The 9 cobalt-doped crystals below are listed with their change in volume per atom and distance to the site's neighbours, computed by PBE in VASP.

| crystal | crystal structure | defect | change in volume (%) | mean distance to neighbours (Å) |
|---|---|---|---|---|
| Si5Sn | P3m1 | Co-doped, cell of 24 atoms | −2.278 | 2.222 |
| Pt | fcc | Co-doped, cell of 27 atoms | −0.825 | 2.759 |
| Mg3ZnN | Pm-3m | Co-doped, cell of 35 atoms | −0.679 | 2.949 |
| InFeO3 | R32 | Co-doped, cell of 40 atoms | −0.319 | 2.065 |
| TaAl2Ni | I-4m2 | Co-doped, cell of 36 atoms | −0.194 | 2.750 |
| Al3NiCu | P3m1 | Co-doped, cell of 30 atoms | −0.180 | 2.555 |
| TiNiSi2 | P4/mmm | Co-doped, cell of 32 atoms | −0.160 | 2.608 |
| AlNiAg | I4mm | Co-doped, cell of 27 atoms | −0.093 | 2.410 |
| CuAg3Cl4 | P-43m | Co-doped, cell of 32 atoms | 0.508 | 2.316 |

No clear relation between change in volume per atom and distance to the site's neighbours appears in this table. No crystal in the table exceeds Co-doped CuAg3Cl4 in change in volume per atom (0.508 %), and none falls below Co-doped Si5Sn (−2.278 %).